Listed are 14 point defects in crystals that contain niobium and their density of states near the Fermi level, change in volume per atom and distance to the site's neighbours. The calculations used HSE06 and were carried out in the unnamed code.

```
crystal   crystal structure                      defect  DOS within 0.4 eV of the Fermi level (states/eV per atom)  change in volume (%)  mean distance to neighbours (Å)
Ba2Nb5O9             P4/mmm  Ta-doped, cell of 32 atoms                                                        0.1                 −0.05                           2.0844
BaNb4O6              P4/mmm  Ta-doped, cell of 33 atoms                                                        0.2                  0.00                           2.0648
Nb4O5              P4_2/nmc                        5% N                                                        0.2                 −0.23                           2.1239
Nb3Se4               P6_3/m  Br-doped, cell of 42 atoms                                                        0.2                  0.73                           2.8031
Nb2Si3C5               P3m1                    8.33% Sb                                                        0.2                  1.92                           2.0837
NbB2                 P6/mmm                    2.78% Al                                                        0.3                  2.10                           1.9895
Nb2GaC             P6_3/mmc  Cd-doped, cell of 32 atoms                                                        0.3                  1.22                           3.0179
Nb2AlC             P6_3/mmc                      25% Cd                                                        0.3                  2.74                           3.0990
Nb5Ge3B            P6_3/mcm                    16.7% Sb                                                        0.4                  2.36                           2.9539
Nb3Au2               I4/mmm  Cu-doped, cell of 25 atoms                                                        0.5                 −1.02                           2.9876
NbCr2           cubic Laves  Hf-doped, cell of 24 atoms                                                        0.6                  0.83                           2.8955
Nb3Si                 Pm-3n  Al-doped, cell of 32 atoms                                                        0.9                  0.68                           2.8960
Nb3Sn                 Pm-3n  Sb-doped, cell of 32 atoms                                                        0.9                 −0.18                           2.9365
Nb                      bcc                    6.25% Ba                                                        1.0                  3.89                           2.9727
```

Among these crystals, Nb with 6.25% Ba has the largest change in volume per atom (3.89 %) and Cu-doped Nb3Au2 the smallest change in volume per atom (−1.02 %). Between the distance to the site's neighbours and the change in volume per atom, this table shows no clear connection.

The distance to the site's neighbours alone does not settle the change in volume per atom. Cu-doped Nb3Au2 and Nb with 6.25% Ba are close in distance to the site's neighbours (2.9876 Å, 2.9727 Å) yet differ clearly in change in volume per atom (−1.02 %, 3.89 %). Of the crystals listed, 3 contain oxygen. Their mean change in volume per atom is −0.09 %, while the remaining crystals average 1.39 %.